This memo covers 6 films with (001) faces that contain chlorine. Their mean nearest-neighbour distance, surface energy and band gap were calculated with GPAW using PBE, and the results are tabulated below.

```
crystal        crystal structure    film  mean nearest-neighbour distance (Å)  surface energy (J/m²)  band gap (eV)
V2Cl(001)                   C222   5.7 Å                                 2.39                   3.79           0.00
CdSbS2Cl(001)               Pnma  19.2 Å                                 2.54                   0.22           0.90
AgCl(001)              rock salt   8.4 Å                                 2.78                   0.13           1.15
CsCl(001)              rock salt  14.2 Å                                 3.50                   0.09           4.63
NaCl(001)              rock salt  14.0 Å                                 2.82                   0.14           5.00
LiCl(001)              rock salt   7.7 Å                                 2.52                   0.12           5.75
```

A larger band gap tends to go with a lower surface energy, although not in every case. NaCl(001) and AgCl(001) are an exception: the band gap of NaCl(001) is larger (5.00 eV against 1.15 eV), but its surface energy of 0.14 J/m² is higher than that of AgCl(001) (0.13 J/m²). For band gap, the extremes are LiCl(001) at 5.75 eV and V2Cl(001) at 0.00 eV, the former being the largest and the latter the smallest in the table.